Elastic constant C13, shear modulus, longitudinal speed of sound and elastic constant C33 in crystals of two elements, calculated values

PET-OMat-S calculations in UPET 0.3.1 supply the elastic constant C13, shear modulus, longitudinal speed of sound and elastic constant C33 for the 10 crystals of two elements of this table.

\begin{tabular}{lrrrrr}
\hline
crystal & structure & C13 (GPa) & shear modulus (GPa) & longitudinal speed of sound (km/s) & C33 (GPa) \\
\hline
PtPb2 & I4/mcm & 47.99 & 13 & 2.4 & 87.18 \\
GeS & R3m & 28.99 & 23 & 4.1 & 34.11 \\
V2W & I4/mmm & 160.26 & 41 & 4.9 & 302.89 \\
WSi & WC type & 201.59 & 77 & 5.2 & 351.50 \\
Ge3C & P-4m2 & 67.17 & 49 & 5.4 & 139.02 \\
Co2Ni & I4/mmm & 134.97 & 95 & 5.8 & 245.09 \\
AlMo2 & I4/mmm & 145.70 & 75 & 6.0 & 222.18 \\
Ni3Ru & R-3m & 125.21 & 102 & 6.0 & 378.76 \\
Si2Ge & I4\_1/amd & 48.09 & 56 & 6.7 & 130.80 \\
Nb4C5 & I4/m & 120.36 & 147 & 8.2 & 554.63 \\
\hline
\end{tabular}

The longitudinal speed of sound ranges from 2.4 km/s for PtPb2 to 8.2 km/s for Nb4C5. As a rule, the longitudinal speed of sound is higher where the shear modulus is higher, with some exceptions. Co2Ni has a higher shear modulus than Si2Ge (95 GPa against 56 GPa). Its longitudinal speed of sound, at 5.8 km/s, is nevertheless lower than the 6.7 km/s of Si2Ge.